Crystals of space group F-43m that contain ruthenium: formation energy, elastic constant C12 and lattice parameter a

This table holds calculated formation energy, elastic constant C12 and lattice parameter a for 11 crystals of space group F-43m that contain ruthenium. The method is PET-OMAD-S, the program UPET 0.3.1.

| crystal | formation energy (eV/atom) | C12 (GPa) | a (Å) |
|---|---|---|---|
| TiAlIrRu | -0.9611 | 137.14 | 6.0358 |
| TiAl2Ru | -0.5272 | 145.81 | 6.1107 |
| ZrAl2Ru | -0.4767 | 141.24 | 6.3245 |
| HfAl2Ru | -0.4449 | 148.66 | 6.2990 |
| HfTlIrRu | -0.2617 | 164.88 | 6.4490 |
| AlAgPtRu | -0.1454 | 182.48 | 6.1524 |
| NbAlAgRu | -0.1137 | 173.65 | 6.2781 |
| TaAgPtRu | -0.0954 | 252.88 | 6.2810 |
| NbRuMo2 | -0.0436 | 188.58 | 6.2623 |
| GaAgPtRu | -0.0009 | 180.31 | 6.1622 |
| AlAgRuW | 0.1946 | 212.86 | 6.2038 |

Formation energy and elastic constant C12 tend to rise together, with a higher formation energy mostly paired with a higher elastic constant C12. GaAgPtRu and TaAgPtRu run against this: GaAgPtRu has the higher formation energy (-0.0009 eV/atom against -0.0954 eV/atom), yet its elastic constant C12 is lower (180.31 GPa against 252.88 GPa). In the series TiAl2Ru -0.5272 eV/atom, ZrAl2Ru -0.4767 eV/atom, HfAl2Ru -0.4449 eV/atom, one element moves down its group and the formation energy rises at each step. AlAgRuW has the highest formation energy, 0.1946 eV/atom, and TiAlIrRu the lowest, -0.9611 eV/atom. The mean formation energy is -0.0322 eV/atom among the 5 crystals that contain silver and -0.4525 eV/atom among the rest.